Effective electron mass, density, volume per atom and maximum zone-centre phonon frequency without LO shift of crystals that contain sulfur

Here we have 14 crystals that contain sulfur, and for each one the effective electron mass, density, volume per atom and maximum zone-centre phonon frequency without LO shift were calculated with PBEsol, using GPAW.

```
crystal            electron mass (mₑ)  density (g/cm³)  volume per atom (Å³)  max. phonon at Γ, no LO shift (cm⁻¹)
CaCS3 (R-3c)                     0.85            2.214                22.245                                919.38
GaCuS2 (I-42d)                   0.12            4.406                18.596                                364.42
GaInS3 (Cc)                      0.21            3.920                23.784                                393.39
InAsS4 (I-4)                     0.76            3.525                24.968                                401.85
ZnAl2S4 (spinel)                 0.41            3.308                17.756                                445.57
Mg3HgSe2S2 (P3m1)                0.16            4.106                25.053                                361.43
CsZnPS4 (I-4)                    1.38            2.917                29.070                                502.44
Cs4SnS4 (P-43m)                  0.52            3.895                36.883                                322.52
ZrSnS4 (I-4)                     0.67            3.392                27.593                                368.02
Ge3Te2S (Cm)                     0.18            5.891                23.733                                222.92
SnS2 (I-42d)                     0.29            3.705                27.313                                347.85
SnS2 (Fd-3m)                     0.40            4.390                23.050                                316.31
Ga2TeS2 (I4_1md)                 0.37            4.323                25.441                                386.03
Cd4Se3S (P-43m)                  0.06            5.501                27.114                                258.05
```

CsZnPS4 comes out with the largest effective electron mass in the table, 1.38 mₑ, while Cd4Se3S has the smallest, 0.06 mₑ. On the whole, the larger the effective electron mass, the lower the density, as a rule rather than without fail. The tendency does not hold for every pair. SnS2 (Fd-3m) has the larger effective electron mass (0.40 mₑ against 0.21 mₑ for GaInS3), yet its density of 4.390 g/cm³ is higher than that of GaInS3, at 3.920 g/cm³.